**Crystals of space group Immm that contain silicon: formation energies from calculation**

GPAW 26.7.0 calculations at the PBE level supplied the formation energies of the 10 crystals of space group Immm that contain silicon collected here. The mean atomic mass is not a calculated result. It follows directly from the chemical formula.

| crystal | formation energy (eV/atom) | mean atomic mass (u) |
|---|---|---|
| Ta3WSi8 | -0.3863 | 79.28 |
| HfSiGe2O8 | -2.1932 | 39.99 |
| Si3GeO8 | -2.2775 | 23.74 |
| SiSn3Se8 | -0.1050 | 84.67 |
| Co2IrSi6 | -0.4525 | 53.18 |
| Hf2SiGeO8 | -2.6339 | 48.81 |
| W3MoSi8 | -0.3710 | 72.68 |
| Co2Ni3Si10 | -0.4283 | 38.32 |
| V3WSi8 | -0.3960 | 46.78 |
| CoPd2Si6 | -0.2910 | 48.92 |

Sorting the table by mean atomic mass reveals a broad trend: crystals with a higher mean atomic mass mostly have a higher formation energy too. One pair that goes against it is Hf2SiGeO8 and Co2Ni3Si10. Although Hf2SiGeO8 has the higher mean atomic mass, 48.81 u compared with 38.32 u, its formation energy of -2.6339 eV/atom is lower than the -0.4283 eV/atom of Co2Ni3Si10. Ta3WSi8 and CoPd2Si6 also go against the trend: Ta3WSi8 has the higher mean atomic mass, 79.28 u against 48.92 u, yet its formation energy is lower than that of CoPd2Si6, -0.3863 eV/atom against -0.2910 eV/atom. Hf2SiGeO8 has the lowest formation energy in the set, -2.6339 eV/atom, while that of SiSn3Se8 is the highest, at -0.1050 eV/atom.